# Values of densities of states near the Fermi level in crystals that contain hafnium

What follows is a table of densities of states near the Fermi level for 8 crystals that contain hafnium, computed with PBEsol in SIESTA. The structures were not relaxed with the same method. That step had been done with LDA beforehand. Unlike the other columns, the mean atomic mass is simply worked out from the formula and is not a computed result.

\begin{tabular}{lrr}
\hline
crystal & mean atomic mass (u) & DOS within 0.2 eV of the Fermi level (states/eV per atom) \\
\hline
HfWN2 (P-6m2) & 97.59 & 0.2 \\
HfSi (Pnma) & 103.29 & 0.2 \\
HfTiN2 (P-6m2) & 63.59 & 0.3 \\
HfTiVO6 (P3m1) & 41.48 & 0.3 \\
HfTiN2 (P4/mmm) & 63.59 & 0.4 \\
HfTiNbO6 (P3m1) & 46.14 & 0.4 \\
Hf2Sn2Pb3C3 (R3m) & 125.20 & 0.5 \\
HfMoN2 (P-6m2) & 75.61 & 0.6 \\
\hline
\end{tabular}

In this table the mean atomic mass and the density of states near the Fermi level show no clear relation to each other.